Calculated density and elastic constant C33 for crystals of space group P3m1

Each of the 10 crystals of space group P3m1 in this table has its density and elastic constant C33 given, calculated with PET-OMat-S in UPET 0.3.1.

| crystal | density (g/cm³) | C33 (GPa) |
|---|---|---|
| Si3GeSn2C4 | 5.0 | 302.48 |
| Ca2PH | 1.9 | 35.11 |
| Al2Ga3In3P8 | 3.9 | 148.07 |
| Mg4SiSn3P8 | 3.1 | 99.35 |
| MnCrBiP | 8.2 | 132.68 |
| Al2In4Sb3P3 | 4.6 | 100.88 |
| Sr2SbCl | 3.4 | 37.80 |
| GaCuSeS | 4.8 | 119.95 |
| HfMo2CN2 | 10.5 | 381.41 |
| Cd2PCl | 4.1 | 24.72 |

The density ranges from 1.9 g/cm³ for Ca2PH up to 10.5 g/cm³ for HfMo2CN2. Crystals with a higher density mostly have a higher elastic constant C33 too.

Cd2PCl and Mg4SiSn3P8 go against this. Cd2PCl has the higher density, 4.1 g/cm³ to 3.1 g/cm³, while its elastic constant C33 of 24.72 GPa is lower than the 99.35 GPa of Mg4SiSn3P8. The same thing happens with Al2In4Sb3P3 and Al2Ga3In3P8. The density of Al2In4Sb3P3 is higher (4.6 g/cm³ against 3.9 g/cm³), but its elastic constant C33, 100.88 GPa, is lower than that of Al2Ga3In3P8, which is 148.07 GPa.

Not all of these crystals are necessarily makeable, and the calculations do not show which are. Some exist only on paper.